### Calculated gap between filled and empty levels and maximum atomic spin moment of point defects in crystals that contain caesium

I run HSE06@PBE calculations in GPAW 26.7.0 for 8 point defects in crystals that contain caesium, and the table shows the resulting gap between filled and empty levels and maximum atomic spin moment. The structures come from an earlier relaxation with r2SCAN, not with the method used here.

```
crystal  crystal structure                                      defect  gap between filled and empty levels (eV)  max. spin moment of an atom (μB)
CsSrCl3               Cmcm  Cl vacancy (4-fold site), cell of 29 atoms                                      0.94                             0.029
CsCl             rock salt                Cl vacancy, cell of 31 atoms                                      0.48                             0.007
CsCaH3    cubic perovskite                 H vacancy, cell of 39 atoms                                      1.18                             0.029
Cs2SiF6              Fm-3m                  Sb-doped, cell of 36 atoms                                      1.54                             0.269
Cs2PtC2              P-3m1                 C vacancy, cell of 29 atoms                                      1.47                             0.338
CsClO3                 R3m                  Se-doped, cell of 35 atoms                                      1.99                             0.141
CsAuO               I4/mmm                                       25% F                                      1.14                             0.164
CsCSN                 Pnma                  Ga-doped, cell of 32 atoms                                      2.11                             0.286
```

The maximum atomic spin moment and the gap between filled and empty levels mostly go together. A larger maximum atomic spin moment usually comes with a larger gap between filled and empty levels. The C vacancy in Cs2PtC2 and Se-doped CsClO3 go against this: the C vacancy in Cs2PtC2 has the larger maximum atomic spin moment (0.338 μB against 0.141 μB), yet its gap between filled and empty levels is smaller, 1.47 eV against 1.99 eV. The gap between filled and empty levels is largest for Ga-doped CsCSN, at 2.11 eV, and smallest for the Cl vacancy in CsCl, at 0.48 eV.